**Computed data for point defects in crystals that contain sulfur: maximum shift of a host atom, outward shift of the neighbours and maximum gap near the Fermi level**

All values in the table were calculated with optB88-vdW in CP2K and give the maximum shift of a host atom, outward shift of the neighbours and maximum gap near the Fermi level of 10 point defects in crystals that contain sulfur.

| crystal | crystal structure | defect | max. shift of a host atom (Å) | mean outward shift of neighbours (Å) | max. gap near the Fermi level (eV) |
|---|---|---|---|---|---|
| Li3NbTe2S2 | Cmm2 | S-on-Te antisite, cell of 32 atoms | 0.33 | -0.3 | 1.2 |
| Zn2SeS | R3m | Se vacancy (site 1 of 2), cell of 31 atoms | 0.94 | -0.2 | 1.4 |
| Pb3Se2S | Immm | Se-on-Pb antisite (site 2 of 2), cell of 30 atoms | 0.41 | -0.1 | 0.3 |
| Sb4Te2Se3S | Cm | Se vacancy (site 3 of 3), cell of 29 atoms | 0.50 | -0.1 | 0.5 |
| Zn3HgS4 | Pm | Zn vacancy (site 3 of 3), +2% biaxial strain in the (010) plane, cell of 31 atoms | 0.28 | -0.1 | 1.1 |
| ZrSnS4 | P2/m | Sn vacancy, cell of 23 atoms | 0.87 | -0.1 | 0.2 |
| WS2 | P6_3/mmc | S vacancy, cell of 23 atoms | 0.05 | 0.0 | 0.4 |
| WMoTeS3 | P3m1 | S-on-Te antisite, cell of 24 atoms | 0.05 | 0.0 | 0.4 |
| PtSnS4 | P-3m1 | Sn vacancy, cell of 23 atoms | 1.09 | 0.0 | 0.8 |
| SnS2 | P6_3mc | S vacancy (site 1 of 2), cell of 23 atoms | 0.84 | 0.0 | 0.5 |

The mean maximum shift of a host atom is 0.93 Å for the 3 crystals that contain tin and 0.37 Å for the others. The data show no clear connection between the maximum shift of a host atom and the maximum gap near the Fermi level.